**Crystals that contain yttrium: formation energy, minimum direct gap and density**

Calculated values of formation energy, minimum direct gap and density for 11 crystals that contain yttrium follow. Method: PBEsol. Program: unnamed code.

```
crystal     structure  formation energy (eV/atom)  minimum direct gap (eV)  density (g/cm³)
Y2O3             Pbcn                       -3.59                    4.294             5.42
La2YScO6       P2_1/c                       -3.56                    4.206             6.02
LaLuY2O6         P3m1                       -3.52                    4.113             7.10
Ba2YTaO6         C2/m                       -3.27                    3.635             7.18
YCuO2        P6_3/mmc                       -2.41                    2.743             5.09
RbYTe2       P6_3/mmc                       -1.39                    2.031             4.97
YSc3Ga2N6        P3m1                       -1.33                    0.802             5.58
Y2I2NCl         P-4m2                       -1.18                    0.645             5.27
YSc2Ga2N5       I-4m2                       -1.15                    1.879             4.72
Y2AlGaN4          R3m                       -1.11                    1.073             5.92
Lu3YNi4Sb4      P-43m                       -0.91                    0.236             9.30
```

Y2O3 has the largest minimum direct gap in the table (4.294 eV), and Lu3YNi4Sb4 has the smallest minimum direct gap (0.236 eV). A larger minimum direct gap mostly goes with a lower formation energy in this table.

YSc2Ga2N5 runs against this: its minimum direct gap is larger than that of YSc3Ga2N6 (1.879 eV against 0.802 eV), yet its formation energy is higher (-1.15 eV/atom against -1.33 eV/atom). The 5 crystals that contain oxygen have a mean minimum direct gap of 3.798 eV, the others one of 1.111 eV.